### Point defects in crystals that contain tin: density of states near the Fermi level, maximum shift of a host atom and defect formation energy

Values of density of states near the Fermi level, maximum shift of a host atom and defect formation energy for 8 point defects in crystals that contain tin are given below. They were computed with VASP using rev-vdW-DF2.

| crystal | crystal structure | defect | DOS within 0.4 eV of the Fermi level (states/eV per atom) | max. shift of a host atom (Å) | defect formation energy (eV) |
|---|---|---|---|---|---|
| NbW2SnS8 | P-6m2 | Sn-on-S antisite (site 1 of 4), cell of 36 atoms | 0.4 | 0.33 | 2.89 |
| ZrTaSnSe6 | P3m1 | Se interstitial, cell of 37 atoms | 0.3 | 1.19 | 1.99 |
| SnO | P4/nmm | O vacancy, cell of 31 atoms | 0.1 | 0.05 | 4.10 |
| TiSn2Se6 | C2/m | Sn vacancy, cell of 26 atoms | 0.4 | 1.22 | 1.98 |
| CdSn5O6 | P4mm | O vacancy (site 1 of 3), cell of 23 atoms | 0.2 | 0.17 | 3.87 |
| PtSnSe4 | P-3m1 | Se-on-Pt antisite, cell of 24 atoms | 0.3 | 0.15 | 1.59 |
| GeSn | zinc blende | Sn interstitial, cell of 33 atoms | 0.2 | 0.16 | 2.59 |
| Mo3SnS8 | P-6m2 | Mo vacancy (site 2 of 2), cell of 35 atoms | 0.2 | 0.33 | 5.83 |

Maximum shift of a host atom: maximum 1.22 Å for the Sn vacancy in TiSn2Se6, minimum 0.05 Å for the O vacancy in SnO. In most cases, the larger the maximum shift of a host atom, the higher the density of states near the Fermi level.

The Mo vacancy in Mo3SnS8 and the Se-on-Pt antisite in PtSnSe4 do not follow this tendency. The maximum shift of a host atom of the Mo vacancy in Mo3SnS8 is larger (0.33 Å vs. 0.15 Å), yet its density of states near the Fermi level is lower than that of the Se-on-Pt antisite in PtSnSe4 (0.2 states/eV per atom vs. 0.3 states/eV per atom). Crystals that contain selenium (3 entries) have a mean maximum shift of a host atom of 0.85 Å, the others one of 0.21 Å. Neutral defects only. Atoms added or removed are exchanged with the pure elements.